The table lists the band gap, volume per atom and effective electron mass of 6 crystals of space group P31m. All values were calculated with PBE in ABINIT.

```json
[
  {"crystal": "Sc5AlN6", "band gap (eV)": 0.77, "volume per atom (Å³)": 13.0, "electron mass (mₑ)": 0.484},
  {"crystal": "Li3AlGa2O6", "band gap (eV)": 1.08, "volume per atom (Å³)": 10.9, "electron mass (mₑ)": 0.338},
  {"crystal": "Li3Al2GaO6", "band gap (eV)": 1.40, "volume per atom (Å³)": 10.6, "electron mass (mₑ)": 0.385},
  {"crystal": "Al6PN5", "band gap (eV)": 3.11, "volume per atom (Å³)": 11.9, "electron mass (mₑ)": 0.284},
  {"crystal": "Al5GaN6", "band gap (eV)": 3.63, "volume per atom (Å³)": 10.8, "electron mass (mₑ)": 0.284},
  {"crystal": "AlB5N6", "band gap (eV)": 5.21, "volume per atom (Å³)": 6.6, "electron mass (mₑ)": 0.459}
]
```

In most pairs of crystals, the one with the larger band gap has the smaller volume per atom. Check Al6PN5 and Li3AlGa2O6 for yourself. Al6PN5 has the larger band gap (3.11 eV, against 1.08 eV for Li3AlGa2O6), yet its volume per atom (11.9 Å³) is larger than that of Li3AlGa2O6 (10.9 Å³). For AlB5N6, the band gap is 5.21 eV. No other crystal here reaches that. At the other end stands Sc5AlN6, with 0.77 eV.